## Hydrogen interstitials: defect formation energy and maximum shift of a host atom

For each of 9 hydrogen interstitials, defect formation energy and maximum shift of a host atom are given. These were obtained with MACE-MPA-0, run in MACE.

```
crystal  crystal structure                                                                       defect  defect formation energy (eV)  max. shift of a host atom (Å)
Nb5Te4                I4/m                                             H interstitial, cell of 28 atoms                          -0.5                            0.2
Zr                     hcp                                             H interstitial, cell of 37 atoms                          -0.6                            0.0
PdO               P4_2/mmc                                             H interstitial, cell of 33 atoms                           0.1                            0.1
MgZnO2                Amm2  H interstitial, −0.5% biaxial strain in the (10-10) plane, cell of 33 atoms                           1.4                            0.4
YTiSi               P4/nmm                                             H interstitial, cell of 25 atoms                          -1.0                            0.1
BeNi                P4/mmm    H interstitial, −0.8% biaxial strain in the (001) plane, cell of 33 atoms                           0.5                            0.2
LiTaO3                 R3c                                             H interstitial, cell of 41 atoms                           0.6                            0.9
Si5GeC6               P3m1                                             H interstitial, cell of 49 atoms                           1.8                            0.7
AgO               P4_2/mmc                                             H interstitial, cell of 33 atoms                          -0.5                            0.4
```

At 0.9 Å, the maximum shift of a host atom of the H interstitial in LiTaO3 is the largest in the table. The smallest is that of the H interstitial in Zr, at 0.0 Å. A tendency is seen: as the maximum shift of a host atom rises, the defect formation energy mostly rises with it. The trend is not followed by the H interstitial in AgO and the H interstitial in BeNi. The maximum shift of a host atom of the H interstitial in AgO is larger (0.4 Å, against 0.2 Å for the H interstitial in BeNi), while the defect formation energy of the H interstitial in AgO, at -0.5 eV, is lower than the 0.5 eV of the H interstitial in BeNi. Only neutral defects are treated, and their energies refer to atoms exchanged with the pure elements.